The table lists the density of states near the Fermi level and lattice parameter c of 14 crystals of the NiAs type, calculated with PBE in GPAW.

| crystal | DOS within 0.2 eV of the Fermi level (states/eV per atom) | c (Å) |
|---|---|---|
| BP | 0.27 | 5.0997 |
| AuSn | 0.34 | 5.6917 |
| MoC | 0.39 | 5.7071 |
| PtSn | 0.39 | 5.5113 |
| IrSn | 0.40 | 5.6466 |
| TaC | 0.42 | 5.5589 |
| GaAs | 0.44 | 6.4715 |
| MoP | 0.45 | 6.4412 |
| PtGe | 0.46 | 5.4190 |
| PtPb | 0.52 | 5.5492 |
| NiAs | 0.60 | 5.0469 |
| ZrAs | 0.60 | 6.6535 |
| TiTe | 0.72 | 7.2756 |
| FeTe | 1.00 | 5.0655 |

Across these crystals, density of states near the Fermi level and lattice parameter c do not follow each other in any clear way. Down the group, the lattice parameter c rises step by step: PtGe 5.4190 Å, PtSn 5.5113 Å, PtPb 5.5492 Å. The lattice parameter c ranges from 5.0469 Å for NiAs to 7.2756 Å for TiTe.